# Crystals of space group Pmc2_1: densities of states near the Fermi level

The values of densities of states near the Fermi level shown here for 16 crystals of space group Pmc2_1 were obtained from calculations with PBE, run in CP2K 2026.2. Structural relaxation was carried out in advance with PBEsol, and the values were calculated for those structures. The mean atomic mass in the table comes from the formula of each crystal rather than from the calculations.

```
crystal   mean atomic mass (u)  DOS within 0.2 eV of the Fermi level (states/eV per atom)
Al2CoNi                  42.90                                                      0.658
FeMoB2                   43.35                                                      0.538
CoNiSi2                  43.45                                                      0.337
Al2CoCu                  44.11                                                      0.432
ZrTiSi2                  48.82                                                      0.288
ZrVSi2                   49.58                                                      0.632
CdCoO2                   50.84                                                      0.276
AlNi2As                  54.82                                                      0.352
ZrRuSi2                  62.12                                                      0.467
HfTiSi2                  70.63                                                      0.268
NiPtSi2                  77.49                                                      0.233
ZrHfSi2                  81.47                                                      0.230
YTaSi2                   81.51                                                      0.265
ZrTaSi2                  82.09                                                      0.415
NiPtSiGe                 88.62                                                      0.256
NiPdSn2                 100.63                                                      0.273
```

In most pairs of crystals, the one with the higher density of states near the Fermi level has the lower mean atomic mass. The comparison of ZrRuSi2 with CoNiSi2 runs against the tendency: the density of states near the Fermi level of ZrRuSi2 is higher (0.467 states/eV per atom against 0.337 states/eV per atom), whereas its mean atomic mass is higher (62.12 u against 43.45 u). The same kind of deviation appears for ZrTaSi2 and CdCoO2. With 0.415 states/eV per atom, ZrTaSi2 has the higher density of states near the Fermi level of the two (against 0.276 states/eV per atom for CdCoO2), and yet its mean atomic mass of 82.09 u is higher than the value of 50.84 u for CdCoO2.